### Net spin moments per atom of crystals with the spinel structure

Here we list net spin moments per atom for 13 crystals with the spinel structure. The calculations used r2SCAN and were run in VASP 6.6.1. Before these calculations, all structures had been relaxed with PBEsol. The mean atomic mass is not a calculated result. It follows from the formula.

```
crystal,net moment per atom (μB),mean atomic mass (u)
Cr2CdTe4,0.86,104
Mn2ZnSe4,1.14,70
Cr2CuSe4,0.75,69
Cr2HgS4,0.86,62
V2HgS4,0.57,62
AlRu2O4,0.14,42
Cr2NiS4,0.59,42
Ti2FeS4,0.12,40
GeFe2O4,1.14,35
MnFe2O4,1.59,33
Co2SiO4,0.86,30
CaCr2O4,0.86,30
MnAl2O4,0.00,25
```

The net spin moment per atom is largest for MnFe2O4 and smallest for MnAl2O4. The values are 1.59 μB and 0.00 μB. In this table, the mean atomic mass says little about the net spin moment per atom.